The table below collects the formation energy and mean nearest-neighbour distance for 10 crystals that contain germanium, computed with PBEsol in VASP. One column doesn't come from the calculations at all. The mean atomic mass follows directly from each formula.

```
crystal       structure  formation energy (eV/atom)  mean atomic mass (u)  mean nearest-neighbour distance (Å)
YAuGe            P6_3mc                     -0.9065                   120                                 2.73
HfCo2Ge          P4/mmm                     -0.3523                    92                                 2.57
Al3Pd4Ge             R3                     -0.8154                    72                                 2.55
GeAs2Te2S2         Imm2                      0.0080                    77                                 2.45
Si4Ge11Sn            Pm                      0.0398                    64                                 2.42
ZnCu2GeSe2S2       Fmm2                     -0.4038                    61                                 2.30
ZrSi3Ge3C          P3m1                      0.0059                    51                                 2.23
YRe2GeC            Cmcm                     -0.2918                   109                                 2.21
ZrSi4Ge4SnC2       Pmm2                      0.2294                    53                                 2.19
W2SiGeO8           P3m1                     -1.7390                    50                                 1.74
```

Most of the time, the crystal with the larger mean nearest-neighbour distance is also the one with the higher mean atomic mass. One exception is Al3Pd4Ge against YRe2GeC: Al3Pd4Ge has the larger mean nearest-neighbour distance (2.55 Å against 2.21 Å), yet its mean atomic mass is lower, 72 u against 109 u.

Of all the crystals here, YAuGe gives the largest mean nearest-neighbour distance, 2.73 Å, and W2SiGeO8 the smallest mean nearest-neighbour distance, 1.74 Å. Now ZrSi3Ge3C and YRe2GeC are almost equal in mean nearest-neighbour distance, 2.23 Å and 2.21 Å, yet their mean atomic mass differs clearly, 51 u against 109 u.